**The lattice parameter a and density of crystals of space group Pmmm that contain molybdenum from calculation**

The table below collects the lattice parameter a and density of 12 crystals of space group Pmmm that contain molybdenum, all of which were calculated at the PBEsol level with the unnamed code.

```
crystal	a (Å)	density (g/cm³)
TiCu2Mo	2.6517	8.396
WMoB8	2.9506	7.225
Co3Pd3Mo2	3.5954	11.032
NbW2Mo	3.1719	14.463
PtIrWMo	3.8389	18.738
IrRuWMo	3.8497	16.374
CoNiMo2	2.6124	10.197
VNi4Mo	2.5473	9.219
Ti6NbCu4Mo	3.1254	6.874
AlIrWMo	3.1139	14.134
Co3Pt3Mo2	3.6589	15.018
RhIrWMo	3.8616	16.476
```

In most of these crystals a larger lattice parameter a is matched by a higher density, although this holds as a tendency rather than a rule. A counterexample is provided by Ti6NbCu4Mo, whose lattice parameter a is larger than that of CoNiMo2 (3.1254 Å against 2.6124 Å) while its density is lower (6.874 g/cm³ against 10.197 g/cm³). At one end of the range of lattice parameters a stands RhIrWMo with 3.8616 Å, at the other VNi4Mo with 2.5473 Å.